The table lists the elastic constant C13, minimum optical phonon frequency and elastic constant C11 of 14 crystals of space group R3m, calculated with PET-OMat-S in UPET.

```
crystal     C13 (GPa)  min. optical phonon at Γ (cm⁻¹)  C11 (GPa)
Nb2W2Mo3          169                             28.8        295
HfNbSiC           137                            131.4        247
HfTaSiC           137                            112.2        259
AlCoPt2           111                             55.6        300
MnCo2Pd2           94                             59.0        239
Co2Cu2Ag           79                             54.3        245
NbSi4C5            79                             79.5        399
Mn2NiPdSb2         75                             76.5        161
AlGaSbN            46                             35.5        116
CdSnTe3            34                             27.3         59
ScIn3B3            25                             76.3        123
Li4CuAgAs2         22                             55.2        111
In5Bi2Sb3          19                             13.0         56
LiAlSe2            13                             59.3         70
```

No crystal here exceeds Nb2W2Mo3 in elastic constant C13, and none falls below LiAlSe2. The elastic constant C13 and the elastic constant C11 mostly rise together: crystals with a higher elastic constant C13 usually show a higher elastic constant C11. The tendency does not hold for HfNbSiC and NbSi4C5. Although HfNbSiC has a higher elastic constant C13 (137 GPa, compared with 79 GPa), its elastic constant C11 is lower: 247 GPa against 399 GPa. Among the crystals, 3 contain niobium. Their elastic constants C13 average 128 GPa, those of the others 60 GPa.